The table below lists the band gap, electron affinity and ionisation energy of 7 films that contain oxygen, as calculated with LDA in GPAW. All structures were relaxed beforehand with r2SCAN, and these geometries were kept for the present calculations.

| crystal | crystal structure | film | band gap (eV) | electron affinity (eV) | ionisation energy (eV) |
|---|---|---|---|---|---|
| Mg5ZnO6(010) | Cmmm | 12.7 Å | 2.43 | 2.3 | 4.70 |
| CaRu2O6(11-20) | P-31m | 10.4 Å | 0.24 | 5.4 | 5.63 |
| Al2SiGeO7(010) | Cm | 3.9 Å | 1.02 | 4.8 | 5.85 |
| MgGeO2(001) | Pnma | 5.0 Å | 2.90 | 3.3 | 6.18 |
| ZnO(110) | zinc blende | 6.4 Å | 1.32 | 5.0 | 6.28 |
| Al4GeO8(001) | C2/m | 7.6 Å | 1.86 | 5.0 | 6.88 |
| SiO2(0001) | P3_221 | 10.9 Å | 3.93 | 4.4 | 8.37 |

The band gaps range from 0.24 eV for CaRu2O6(11-20) to 3.93 eV for SiO2(0001). In general, the electron affinity is smaller where the band gap is larger. This does not hold for SiO2(0001) compared with Mg5ZnO6(010). With a larger band gap, 3.93 eV versus 2.43 eV, SiO2(0001) nonetheless has a larger electron affinity, 4.4 eV versus 2.3 eV.